Listed below are 7 crystals of space group Cc that contain carbon together with their formation energy, shear modulus and lattice parameter b. These values were obtained from calculations with MACE-MPA-0 performed in MACE.

| crystal | formation energy (eV/atom) | shear modulus (GPa) | b (Å) |
|---|---|---|---|
| Si2CSO | -0.872 | 40.8 | 6.210 |
| SiGeCSO | -0.553 | 32.0 | 6.330 |
| Ge2CSO | -0.208 | 29.6 | 6.368 |
| GeCO4 | -1.340 | 23.4 | 7.615 |
| SiCO4 | -1.956 | 48.9 | 7.824 |
| Al2Ga2CO4 | -1.924 | 48.9 | 8.722 |
| GeSe4C | 0.271 | 6.7 | 9.141 |

Ordering the crystals by lattice parameter b did not bring their shear modulus into any evident pattern. For the rest of the table the mean lattice parameter b was 8.325 Å, whereas for the 3 crystals that contain sulfur it was 6.303 Å.